**Crystals that contain silicon: mean nearest-neighbour distance and density of states near the Fermi level**

The table lists the mean nearest-neighbour distance and density of states near the Fermi level of 16 crystals that contain silicon, calculated with PBEsol in GPAW 26.7.0. The column for mean atomic mass comes from the formula, not from the calculations.

| crystal | structure | mean nearest-neighbour distance (Å) | mean atomic mass (u) | DOS within 0.2 eV of the Fermi level (states/eV per atom) |
|---|---|---|---|---|
| HfWSiC | R3m | 2.28 | 101 | 0.42 |
| NiRuSi2 | P4/mmm | 2.46 | 54 | 0.34 |
| SiGePb2 | R3m | 2.69 | 129 | 0.12 |
| TaIrSi2 | Pmc2_1 | 2.42 | 107 | 0.33 |
| ZrTiSi4 | Amm2 | 2.53 | 42 | 0.23 |
| HfNbSi2 | Pmmn | 2.62 | 82 | 0.42 |
| CoPtSi2 | Pmc2_1 | 2.30 | 78 | 0.23 |
| CaScSi | P4/nmm | 2.87 | 38 | 1.16 |
| ZrVMoSi6 | P2 | 2.52 | 45 | 0.37 |
| ZrTa2Si3 | P-3m1 | 2.57 | 90 | 0.56 |
| ZrNbSi2 | Pmmm | 2.66 | 60 | 0.57 |
| TiBeSi | P6_3/mmc | 2.30 | 28 | 0.28 |
| CdSiTeC | P3m1 | 2.11 | 70 | 0.28 |
| ZrHfCo4Si4 | C2/m | 2.35 | 62 | 0.52 |
| V2CoNiSi2 | P-4m2 | 2.32 | 46 | 1.08 |
| HfTaSiC | R3m | 2.33 | 100 | 0.57 |

Sorting the rows by density of states near the Fermi level leaves the mean nearest-neighbour distance without any recognisable pattern. CaScSi has the largest mean nearest-neighbour distance in the table, 2.87 Å, and CdSiTeC has the smallest mean nearest-neighbour distance, 2.11 Å.